# Values of formation energy and maximum atomic spin moment for crystals of two elements

Here 13 crystals of two elements are listed with formation energy and maximum atomic spin moment. These values were calculated in VASP with PBEsol. The mean atomic mass is not a calculated result. It follows from the formula.

```
crystal              mean atomic mass (u)  formation energy (eV/atom)  max. spin moment of an atom (μB)
Al7Co (P-6m2)                          31                       -0.06                               0.4
TiAg3 (Cu3Au type)                     93                        0.21                               1.3
CrBe12 (I4/mmm)                        12                       -0.05                               1.6
FeW (CsCl type)                       120                        0.17                               1.7
MnAs (Pnma)                            65                       -0.33                               1.7
CoAu4 (I4/m)                          169                        0.15                               1.8
Mn2O3 (R-3c)                           32                       -1.67                               1.9
Fe3Si (Fm-3m)                          49                       -0.39                               2.5
FeNi (C2)                              57                       -0.01                               2.6
Fe2Pd (CdI2 type)                      73                        0.11                               2.7
MnS (Cmc2_1)                           43                       -0.55                               3.9
CaEu (P4/mmm)                          96                        0.03                               6.7
GdMn2 (cubic Laves)                    89                        0.16                               6.9
```

The table shows a tendency. As the formation energy grows, the mean atomic mass mostly grows as well. Compare TiAg3 with CoAu4. The formation energy of TiAg3 is higher: 0.21 eV/atom against 0.15 eV/atom. The mean atomic mass of TiAg3 is lower: 93 u against 169 u. CrBe12 and Fe3Si form another exception. CrBe12 has the higher formation energy of the two, at -0.05 eV/atom against -0.39 eV/atom. Its mean atomic mass, however, is lower than that of Fe3Si, at 12 u against 49 u.